### Table of elastic constant C11 and elastic constant C13 for crystals of space group I-4

All values in the table were calculated with LDA using CP2K 2026.2. They cover the elastic constant C11 and elastic constant C13 of 9 crystals of space group I-4.

<table>
<tr><th>crystal</th><th>C11 (GPa)</th><th>C13 (GPa)</th></tr>
<tr><td>Si4Ge5Sn</td><td>145.01</td><td>50.57</td></tr>
<tr><td>AlGaCdTe4</td><td>49.97</td><td>29.23</td></tr>
<tr><td>ZnCuAgGeS4</td><td>108.82</td><td>73.28</td></tr>
<tr><td>Zn2GaPN4</td><td>302.81</td><td>165.01</td></tr>
<tr><td>AlGaAg2Se4</td><td>87.17</td><td>57.80</td></tr>
<tr><td>BPS4</td><td>88.15</td><td>45.53</td></tr>
<tr><td>YInAg2S4</td><td>70.10</td><td>64.01</td></tr>
<tr><td>Zn2SiGeP4</td><td>146.85</td><td>67.46</td></tr>
<tr><td>Ga4Sb2AsP</td><td>107.10</td><td>47.91</td></tr>
</table>

A higher elastic constant C11 mostly goes with a higher elastic constant C13. The trend does not hold for Ga4Sb2AsP compared with YInAg2S4. With an elastic constant C11 of 107.10 GPa against 70.10 GPa, Ga4Sb2AsP still has the lower elastic constant C13, 47.91 GPa against 64.01 GPa.